Given below: transverse speed of sound and mean nearest-neighbour distance of 10 crystals that contain iron. All values were calculated with EAM, using LAMMPS.

\begin{tabular}{lrr}
\hline
crystal & transverse speed of sound (km/s) & mean nearest-neighbour distance (Å) \\
\hline
Fe5Ni (Cmmm) & 2.960 & 2.443 \\
Fe7Co (C2/m) & 3.122 & 2.469 \\
Fe2Ni9Pd (Cmmm) & 2.744 & 2.486 \\
Fe2Ni5Pt (Pmm2) & 2.402 & 2.493 \\
Fe2CoNi2 (I4/mmm) & 2.564 & 2.505 \\
FeCo2Ni (I-4m2) & 2.567 & 2.508 \\
Fe6Co2NiPt3 (Amm2) & 1.824 & 2.511 \\
FeCoNi4Pt3 (Cm) & 1.957 & 2.524 \\
FeCoNi4Pt6 (I4/mmm) & 1.860 & 2.593 \\
Fe3Pd5 (Pm) & 2.260 & 2.617 \\
\hline
\end{tabular}

Of all entries, Fe3Pd5 has the largest mean nearest-neighbour distance and Fe5Ni the smallest: 2.617 Å and 2.443 Å. In most cases, the crystal with the larger mean nearest-neighbour distance has the lower transverse speed of sound.

Counterexample: Fe3Pd5 and Fe6Co2NiPt3. Mean nearest-neighbour distance: 2.617 Å and 2.511 Å. Transverse speed of sound: 2.260 km/s and 1.824 km/s. So Fe3Pd5 has the larger mean nearest-neighbour distance and yet the higher transverse speed of sound. The tendency fails for FeCo2Ni and Fe2Ni5Pt too: with 2.508 Å against 2.493 Å, FeCo2Ni has the larger mean nearest-neighbour distance, but with 2.567 km/s against 2.402 km/s, its transverse speed of sound is higher than that of Fe2Ni5Pt.